The following table holds calculated values of the elastic constant C12, Poisson's ratio, density and longitudinal speed of sound for 6 crystals of three elements. The calculations were done with PBEsol in GPAW.

```
crystal          structure  C12 (GPa)  Poisson's ratio  density (g/cm³)  longitudinal speed of sound (km/s)
LuNiP         half-Heusler      85.80           0.3144              9.1                               4.776
KCoF3     cubic perovskite      61.64           0.3344              3.9                               5.704
ZnCd2Te3              P3m1      32.03           0.3324              5.9                               3.370
Cd2TeS               P-4m2      30.75           0.3625              5.5                               3.593
Sc3PbB               Pm-3m      27.62           0.1742              5.9                               5.518
CaIn2Te4               I-4      16.96           0.3381              5.4                               2.244
```

Of all crystals listed, LuNiP has the highest density, at 9.1 g/cm³, and KCoF3 the lowest, at 3.9 g/cm³. A tendency can be seen for the Poisson's ratio to be lower where the density is higher. An exception is seen with Cd2TeS and KCoF3: Cd2TeS has the higher density (5.5 g/cm³ against 3.9 g/cm³), yet its Poisson's ratio (0.3625) is higher than that of KCoF3 (0.3344).